### Elastic constant C44, mean nearest-neighbour distance and elastic constant C12 of crystals that contain fluorine

The values in the following table are the elastic constant C44, mean nearest-neighbour distance and elastic constant C12 of 9 crystals that contain fluorine. I obtained them from SevenNet-l3i5 calculations carried out in SevenNet.

| crystal | structure | C44 (GPa) | mean nearest-neighbour distance (Å) | C12 (GPa) |
|---|---|---|---|---|
| BaAlGaO3F2 | P-62c | 55.64 | 1.96 | 80.7 |
| NaNb4O5F | P4/mmm | 24.06 | 2.18 | 86.2 |
| NaCuF2 | P4/mmm | 18.24 | 2.28 | 60.0 |
| HfZnF6 | Fm-3m | 17.26 | 2.01 | 45.3 |
| Sc2Pb3O5F2 | I4/mmm | 12.92 | 2.25 | 62.0 |
| YAgF4 | R-3m | 9.82 | 2.31 | 58.0 |
| HfCrF6 | Fm-3m | 7.56 | 2.02 | 143.8 |
| Li3AgH4F8 | R-3m | 5.86 | 1.41 | 25.4 |
| Cs4NbPtF12 | P-3m1 | 2.16 | 2.22 | 11.6 |

Sorting the crystals by mean nearest-neighbour distance brings no clear order into their elastic constant C44. The largest mean nearest-neighbour distance in the table belongs to YAgF4 (2.31 Å), the smallest to Li3AgH4F8 (1.41 Å).

I cannot tell from these calculations whether every one of these crystals can be made. Some are known only on paper.